## Calculated density and lattice parameter a of crystals of space group P3m1 that contain sulfur

For 14 crystals of space group P3m1 that contain sulfur, the density and lattice parameter a were computed with rev-vdW-DF2 in VASP, and the results appear in the table.

\begin{tabular}{lrr}
\hline
crystal & density (g/cm³) & a (Å) \\
\hline
VWSe3S & 7.12 & 3.27 \\
TaWSe3S & 8.49 & 3.34 \\
Ti4Se7S & 5.09 & 3.50 \\
Ge4Te4SeS3 & 5.59 & 3.52 \\
WSn3SeS7 & 5.25 & 3.60 \\
NbReSe3S & 7.46 & 3.38 \\
ZrHfSn2Se4S4 & 5.37 & 3.74 \\
NbWSe3S & 7.34 & 3.35 \\
In2Pb3S6 & 5.47 & 4.03 \\
Sb4SeS & 6.01 & 4.11 \\
ZrSn3Se4S4 & 5.04 & 3.75 \\
TaMo3Se4S4 & 6.48 & 3.27 \\
GeSnSe2S2 & 4.98 & 3.66 \\
TiReSe2S2 & 6.45 & 3.38 \\
\hline
\end{tabular}

Crystals with a higher density mostly had a smaller lattice parameter a. One exception was Sb4SeS compared with Ti4Se7S. Its density was higher, at 6.01 g/cm³ versus 5.09 g/cm³, but its lattice parameter a, at 4.11 Å, was larger than the 3.50 Å of Ti4Se7S.

The mean lattice parameter a was 3.39 Å for the 4 crystals that contain tungsten and 3.63 Å for the remainder. Down the group, the lattice parameter a followed no single direction, as the series VWSe3S 3.27 Å, NbWSe3S 3.35 Å, TaWSe3S 3.34 Å shows.